Computed maximum atomic spin moments for a set of crystals of four elements

The table below gives the maximum atomic spin moments of 9 crystals of four elements, as calculated with revTPSS in VASP. All structures used here were first relaxed with PBEsol. The mean atomic mass is not a result of the calculations. It follows directly from the chemical formula.

```json
[
  {"crystal": "MnNiRhGe", "structure": "F-43m", "mean atomic mass (u)": 72.3, "max. spin moment of an atom (μB)": 3.50},
  {"crystal": "MnAg2SnS4", "structure": "I-42m", "mean atomic mass (u)": 64.7, "max. spin moment of an atom (μB)": 4.14},
  {"crystal": "ZnCu2PbO4", "structure": "P-3m1", "mean atomic mass (u)": 58.0, "max. spin moment of an atom (μB)": 0.20},
  {"crystal": "Nd2AlGaO6", "structure": "R-3", "mean atomic mass (u)": 48.1, "max. spin moment of an atom (μB)": 2.79},
  {"crystal": "Cr4AlSnC2", "structure": "P-6m2", "mean atomic mass (u)": 47.2, "max. spin moment of an atom (μB)": 0.78},
  {"crystal": "ZrTiNb2O8", "structure": "Pmm2", "mean atomic mass (u)": 37.7, "max. spin moment of an atom (μB)": 0.66},
  {"crystal": "MnGa2GeO6", "structure": "P-6m2", "mean atomic mass (u)": 36.3, "max. spin moment of an atom (μB)": 4.00},
  {"crystal": "TiCrCN", "structure": "Cm", "mean atomic mass (u)": 31.5, "max. spin moment of an atom (μB)": 1.94},
  {"crystal": "FeH4Cl2O2", "structure": "C2/m", "mean atomic mass (u)": 18.1, "max. spin moment of an atom (μB)": 3.55}
]
```

Comparison of the mean atomic mass with the maximum atomic spin moment reveals no consistent tendency in either direction. The values of maximum atomic spin moment lie between 0.20 μB, found for ZnCu2PbO4, and 4.14 μB, found for MnAg2SnS4.